# Band gap and mean nearest-neighbour distance for a set of crystals of space group P4mm that contain oxygen

For 8 crystals of space group P4mm that contain oxygen, we calculated band gap and mean nearest-neighbour distance with PBE, using the unnamed plane-wave code. The results are given in the following table. With PBE, calculated band gaps tend to be smaller than the measured values.

| crystal | band gap (eV) | mean nearest-neighbour distance (Å) |
|---|---|---|
| Ba2TiSnO6 | 2.3 | 2.15 |
| Sr2ZrTiO6 | 2.0 | 2.11 |
| BaTiO3 | 1.8 | 2.09 |
| HfTi2Ge3O9 | 1.5 | 1.96 |
| NaBiO2 | 1.2 | 2.25 |
| YCd4SbSO3 | 0.0 | 2.32 |
| ZnCd2SnO4 | 0.0 | 2.16 |
| Zr2Ge2SO | 0.0 | 2.54 |

When the crystals are compared pairwise, the one with the larger mean nearest-neighbour distance mostly has the smaller band gap. Against this trend, Ba2TiSnO6 has a larger mean nearest-neighbour distance than HfTi2Ge3O9 (2.15 Å versus 1.96 Å), and still the band gap of Ba2TiSnO6 is larger: 2.3 eV against 1.5 eV. The mean nearest-neighbour distance is almost equal for Ba2TiSnO6 (2.15 Å) and ZnCd2SnO4 (2.16 Å), whereas the band gap is 2.3 eV for the former and 0.0 eV for the latter.